### Calculated electron affinity, ionisation energy and band gap for films that contain silicon

For 6 films that contain silicon, the electron affinity, ionisation energy and band gap were calculated with PBEsol, using VASP, and are listed in the table. Structural relaxation was done beforehand, with LDA.

```
crystal        crystal structure              film  electron affinity (eV)  ionisation energy (eV)  band gap (eV)
SiO2(001)               P4_12_12             8.6 Å                   4.279                    7.94            3.7
SiGeO4(100)               Pmn2_1             4.1 Å                   6.677                    7.20            0.5
ZrSi3O8(100)                Cmmm             8.9 Å                   4.765                    6.74            2.0
MgSiO3(11-20)                R-3             4.7 Å                   2.755                    6.66            3.9
Si3Ge(11-20)                P3m1   3.8 Å, H-capped                   2.707                    5.58            2.9
Si2Ge3Sn(010)               Imm2  18.0 Å, H-capped                   3.694                    4.08            0.4
```

The electron affinity ranges from 2.707 eV for Si3Ge(11-20) to 6.677 eV for SiGeO4(100). On the whole, the electron affinity and the ionisation energy rise together: a larger electron affinity mostly goes with a higher ionisation energy. The trend does not hold for SiGeO4(100) and SiO2(001). Although SiGeO4(100) has a larger electron affinity (6.677 eV versus 4.279 eV), its ionisation energy is lower, at 7.20 eV compared with 7.94 eV.